# Computed mean nearest-neighbour distance and surface energy across films with (010) faces

Calculated mean nearest-neighbour distance and surface energy are given for 14 films with (010) faces, using PET-OMat-S as implemented in UPET.

```
crystal           crystal structure    film  mean nearest-neighbour distance (Å)  surface energy (J/m²)
TaNbC2(010)                    C2/m   6.3 Å                               2.1434                  2.858
NbW2Mo2(010)                   Fmm2   4.5 Å                               2.5991                  2.735
TiPtSi(010)                    Pnma   3.8 Å                               2.5351                  2.038
Ti3CoPd2Ge3(010)               Amm2  17.2 Å                               2.4975                  1.799
AlGa2N3(010)                   Imm2   9.5 Å                               1.8986                  1.752
FeP2(010)                      Pnnm  16.9 Å                               2.2270                  1.667
TiAl4W(010)                    Amm2   7.7 Å                               2.6940                  1.657
Ni2SiGe(010)                 P2_1/m   6.9 Å                               2.2800                  1.504
PdPtSi2(010)                 Pmn2_1  11.1 Å                               2.4268                  1.368
GaInN2(010)                      Cm   6.7 Å                               1.9649                  1.312
PdPtGe2(010)                 Pmn2_1  11.6 Å                               2.5132                  1.164
Ba2PdO3(010)                   Immm   8.3 Å                               2.2546                  0.795
Al3SbAs2(010)                  Imm2  18.6 Å                               2.5096                  0.709
AlTlAsP(010)                     Pm  10.4 Å                               2.4603                  0.420
```

The highest surface energy in the table belongs to TaNbC2(010) (2.858 J/m²), the lowest to AlTlAsP(010) (0.420 J/m²). We see no systematic dependence of surface energy on mean nearest-neighbour distance here. With a mean nearest-neighbour distance of 2.5351 Å, TiPtSi(010) is close to Al3SbAs2(010) (2.5096 Å). Their surface energies, however, are 2.038 J/m² and 0.709 J/m².